## Calculated density of states near the Fermi level and Fermi velocity for crystals that contain tungsten

We calculated the density of states near the Fermi level and Fermi velocity of 7 crystals that contain tungsten with PBEsol+SOC, using VASP, and collect the values below. The crystal structures had been relaxed with PBEsol before these calculations. The mean atomic mass is not a result of the calculations. It follows directly from the formula.

```
crystal           DOS within 0.2 eV of the Fermi level (states/eV per atom)  mean atomic mass (u)  mean Fermi velocity (×10⁵ m/s)
Ta2W (Fmmm)                                                            0.93                   182                             5.5
TaAgW2 (Cmm2)                                                          0.62                   164                             4.6
NbW3 (Cmmm)                                                            0.39                   161                             7.2
TaNbW2 (Cmm2)                                                          0.65                   160                             5.8
NbW2 (CdI2 type)                                                       0.80                   154                             5.4
TiTaW2 (Cmm2)                                                          1.10                   149                             3.6
WN (zinc blende)                                                       0.93                    99                             4.2
```

The Fermi velocity spans from 3.6 ×10⁵ m/s for TiTaW2 to 7.2 ×10⁵ m/s for NbW3. Crystals with a higher Fermi velocity mostly have a lower density of states near the Fermi level. Ta2W and TaAgW2 go against this tendency. Ta2W has the higher Fermi velocity (5.5 ×10⁵ m/s against 4.6 ×10⁵ m/s), yet its density of states near the Fermi level, 0.93 states/eV per atom, is higher than that of TaAgW2, 0.62 states/eV per atom. Averaged over the 3 crystals that contain niobium, the Fermi velocity is 6.1 ×10⁵ m/s. The remaining crystals average 4.5 ×10⁵ m/s.